For 8 crystals of three elements, the table reports the maximum zone-centre phonon frequency without LO shift, elastic constant C33 and Debye temperature, computed at the SevenNet-l3i5 level in SevenNet. Mean atomic masses are included for reference. They follow from the formula of each crystal.

| crystal | structure | max. phonon at Γ, no LO shift (cm⁻¹) | C33 (GPa) | elastic Debye temperature (K) | mean atomic mass (u) |
|---|---|---|---|---|---|
| HfNbO4 | I4_1md | 692 | 359.73 | 441 | 55.90 |
| Ta2CdO6 | P4_2/mnm | 844 | 331.45 | 416 | 63.37 |
| Al2NiRu | P4/mmm | 318 | 210.94 | 352 | 53.43 |
| Mg4CdO5 | I4/mmm | 614 | 243.74 | 631 | 28.96 |
| Ga5BiSb4 | R3m | 178 | 52.89 | 176 | 104.46 |
| Ga5InAs6 | P31m | 228 | 101.54 | 265 | 76.08 |
| TaCuIr2 | P4/mmm | 173 | 358.98 | 286 | 157.23 |
| ScAlP2 | P4/mmm | 319 | 143.55 | 415 | 33.47 |

Mg4CdO5 shows the highest Debye temperature in the set, 631 K, while Ga5BiSb4 shows the lowest, 176 K. Across the table, the maximum zone-centre phonon frequency without LO shift mostly rises with the Debye temperature, though not in every case. Mg4CdO5 and Ta2CdO6 run against the tendency: with a Debye temperature of 631 K against 416 K, Mg4CdO5 has the higher Debye temperature, whereas its maximum zone-centre phonon frequency without LO shift, 614 cm⁻¹ against 844 cm⁻¹, is lower.